**Crystals of space group I-4 that contain nitrogen, calculated volume per atom and band gap**

We calculated the volume per atom and band gap of 10 crystals of space group I-4 that contain nitrogen with LDA, using VASP 6.6.1. The results are collected in the table.

<table>
<tr><th>crystal</th><th>volume per atom (Å³)</th><th>band gap (eV)</th></tr>
<tr><td>MgSi2GeN4</td><td>11.2</td><td>0.0</td></tr>
<tr><td>MgGeSn2N4</td><td>14.0</td><td>0.0</td></tr>
<tr><td>Ga4Sb2PN</td><td>20.3</td><td>0.3</td></tr>
<tr><td>GeSn5N8</td><td>13.8</td><td>0.5</td></tr>
<tr><td>Zr5SiN8</td><td>12.7</td><td>1.5</td></tr>
<tr><td>Ge5SnN8</td><td>11.6</td><td>1.6</td></tr>
<tr><td>HfGe5N8</td><td>11.7</td><td>1.7</td></tr>
<tr><td>Al2GaInN4</td><td>11.5</td><td>2.2</td></tr>
<tr><td>Be2SiSnN4</td><td>9.4</td><td>3.0</td></tr>
<tr><td>Si5GeN8</td><td>9.7</td><td>3.6</td></tr>
</table>

The volume per atom ranged from 9.4 Å³ for Be2SiSnN4 to 20.3 Å³ for Ga4Sb2PN. There was a general trend in the table for the band gap to be smaller when the volume per atom was larger.

The trend did not hold for Zr5SiN8 and MgSi2GeN4: Zr5SiN8 had the larger volume per atom (12.7 Å³, against 11.2 Å³ for MgSi2GeN4), but its band gap, 1.5 eV, was larger than that of MgSi2GeN4, 0.0 eV. Taking only the 4 crystals that contain silicon gave a mean volume per atom of 10.8 Å³. The other crystals averaged 13.8 Å³. With LDA, volumes usually come out slightly too small and densities slightly too high. Calculations of this kind do not show whether all of these crystals can be made, and some of them exist only on paper.